Crystals of space group Immm and their calculated volume per atom and formation energy

For each of 11 crystals of space group Immm, the workflow calculated the volume per atom and formation energy with PBE, using VASP 6.6.1. The results are collected in the following table.

```
crystal      volume per atom (Å³)  formation energy (eV/atom)
ErGa6Co6                     13.6                       -0.33
ZrTiGe2Se8                   24.8                       -0.50
La2Al16Co9                   14.9                       -0.49
La3Sn2N3O4                   14.9                       -1.66
TmAl6Fe2Co4                  13.6                       -0.43
ZrHfGe2                      19.2                       -0.54
ScAl6Cu6                     14.3                       -0.34
PrHoNi2P4                    17.2                       -0.95
Zn4CoO5                      10.1                       -1.13
YGa2N3                       11.6                       -0.49
Pt2RhIrO8                    11.1                       -0.64
```

In this table, volume per atom and formation energy show no clear relation to each other. Among all entries, ErGa6Co6 shows the highest formation energy and La3Sn2N3O4 the lowest formation energy, with values of -0.33 eV/atom and -1.66 eV/atom respectively.